Using LDA as implemented in CP2K, we obtain the minimum direct gap and elastic constant C11 of 9 crystals of space group P3m1 that contain tellurium, shown in the table.

```
crystal,minimum direct gap (eV),C11 (GPa)
ZnCd2Te3,0.71,73.79
ZnCdTe2,0.77,73.89
Mo4Te7Se,0.65,143.40
ZnCdTeSe,0.63,84.26
Zn2TeSe,0.43,100.17
Zn2CdTe3,0.91,82.72
Zn4TeSe3,0.45,106.82
Ge2SnTe3,0.50,99.92
ZnPbTe2,1.14,56.81
```

The elastic constant C11 ranges from 56.81 GPa for ZnPbTe2 to 143.40 GPa for Mo4Te7Se. The elastic constant C11 mostly decreases as the minimum direct gap increases: a larger minimum direct gap usually comes with a lower elastic constant C11. The tendency does not hold for Mo4Te7Se and Zn2TeSe. With a minimum direct gap of 0.65 eV, Mo4Te7Se exceeds Zn2TeSe (0.43 eV) in this respect, but its elastic constant C11 of 143.40 GPa is higher than that of Zn2TeSe, which is 100.17 GPa. Another exception involves Zn2CdTe3 and ZnCd2Te3. The minimum direct gap of Zn2CdTe3 is larger, at 0.91 eV compared with 0.71 eV, but its elastic constant C11 of 82.72 GPa is higher than the 73.79 GPa of ZnCd2Te3. Crystals that contain selenium, 4 in number, reach a mean elastic constant C11 of 108.66 GPa, while the others reach 77.43 GPa.